We compute the shear modulus and volume per atom of 14 crystals of space group P2/m with PET-OMAD-S, using UPET, and collect the results in the table.

```
crystal     shear modulus (GPa)  volume per atom (Å³)
Sn6Te5Se                   21.7                  30.2
Al2CuAu                    49.7                  14.8
Zr4Si3Ge                   53.3                  17.9
NbW3                       97.6                  16.1
NbMo3                      80.3                  15.8
PtSnTe4                    18.8                  27.3
Zn3Pt4Si3                  50.1                  15.4
TaNbN2                    128.1                  10.5
BaCaSi4                    34.5                  22.8
Nb3MoSi8                  113.7                  14.1
YScIn2N4                   92.9                  12.6
Zn3Ga3Pt4                  42.7                  16.0
TaWMo2                     89.0                  15.9
ZrHf2In3C6                 85.2                  13.0
```

A higher shear modulus tends to go with a smaller volume per atom in this set. One exception involves NbW3 and Al2CuAu. The shear modulus of NbW3 is higher (97.6 GPa against 49.7 GPa), but its volume per atom is larger (16.1 Å³ against 14.8 Å³). The volume per atom ranges from 10.5 Å³ for TaNbN2 to 30.2 Å³ for Sn6Te5Se.